# Calculated transverse speed of sound and shear modulus of crystals that contain titanium

For 11 crystals that contain titanium I calculated the transverse speed of sound and shear modulus with PET-OMAD-S, using UPET, and the following table sets out the results.

<table>
<tr><th>crystal</th><th>structure</th><th>transverse speed of sound (km/s)</th><th>shear modulus (GPa)</th></tr>
<tr><td>Ti2Zn5Ir</td><td>I4/mmm</td><td>2.2</td><td>43</td></tr>
<tr><td>YTi2S4I</td><td>P4/mmm</td><td>2.7</td><td>28</td></tr>
<tr><td>HfTiNi2Sn2</td><td>P-4m2</td><td>2.8</td><td>69</td></tr>
<tr><td>ZrTi3Si4</td><td>Pmmm</td><td>2.9</td><td>41</td></tr>
<tr><td>Ti2BeRu</td><td>P4/mmm</td><td>3.2</td><td>63</td></tr>
<tr><td>TiWN</td><td>Cm</td><td>3.3</td><td>122</td></tr>
<tr><td>HfTiSi4N8</td><td>Pm</td><td>4.0</td><td>72</td></tr>
<tr><td>ZrTiWSi6</td><td>P2</td><td>4.2</td><td>109</td></tr>
<tr><td>TiMoC2</td><td>P4/mmm</td><td>4.7</td><td>152</td></tr>
<tr><td>TiSi2C3</td><td>I-4m2</td><td>4.7</td><td>76</td></tr>
<tr><td>HfTi2B6</td><td>R-3m</td><td>5.7</td><td>227</td></tr>
</table>

If we sort the table by transverse speed of sound, Ti2Zn5Ir comes at one end with 2.2 km/s and HfTi2B6 at the other with 5.7 km/s. On the whole, crystals with a higher shear modulus also have a higher transverse speed of sound, though the rule is not strict. I would point to TiWN and TiSi2C3 as a case that goes against this. Although TiWN has the higher shear modulus (122 GPa, compared with 76 GPa), its transverse speed of sound (3.3 km/s) is lower than that of TiSi2C3 (4.7 km/s).